## Table: maximum shift of a host atom, maximum atomic spin moment and outward shift of the neighbours of point defects in crystals that contain zirconium

For 11 point defects in crystals that contain zirconium, the maximum shift of a host atom, maximum atomic spin moment and outward shift of the neighbours were calculated with PBE using Quantum ESPRESSO. The results are tabulated below.

```
crystal      crystal structure                                      defect  max. shift of a host atom (Å)  max. spin moment of an atom (μB)  mean outward shift of neighbours (Å)
Zr3Ge3N8                    R3                Ge vacancy, cell of 27 atoms                          0.950                              0.47                                 0.502
ZrFe2PbO6                   R3  Fe vacancy (site 2 of 2), cell of 29 atoms                          0.451                              3.56                                 0.407
Zr2HfTiO8                  I-4  Zr vacancy (4-fold site), cell of 23 atoms                          0.393                              0.47                                 0.309
ZrO2                  I4_1/amd                Zr vacancy, cell of 29 atoms                          0.249                              0.57                                 0.218
Zr3HfO8                     P1  Zr vacancy (site 3 of 3), cell of 35 atoms                          0.620                              0.67                                 0.205
ZrHfGe2O8                  I-4  Ge vacancy (site 1 of 2), cell of 23 atoms                          0.198                              0.65                                 0.185
ZrTiO4                    Pnc2                Zr vacancy, cell of 23 atoms                          0.365                              0.58                                 0.178
ZrHf2TiO8                   Pm  Hf vacancy (site 1 of 2), cell of 23 atoms                          0.363                              0.67                                 0.174
Sr5ZrTi4O15               R-3m  Ti vacancy (site 1 of 2), cell of 24 atoms                          0.203                              0.51                                 0.093
ZrHfSi2O8                I-4m2  Si vacancy (site 1 of 2), cell of 35 atoms                          0.106                              0.78                                 0.073
ZrSi5N8                    I-4  N vacancy (next to 3 Si), cell of 27 atoms                          0.185                              0.08                                 0.009
```

At the top of the range for maximum atomic spin moment stood the Fe vacancy in ZrFe2PbO6 with 3.56 μB, and at the bottom stood the N vacancy in ZrSi5N8 with 0.08 μB. Comparing the maximum atomic spin moment with the outward shift of the neighbours gave no clear pattern for this set.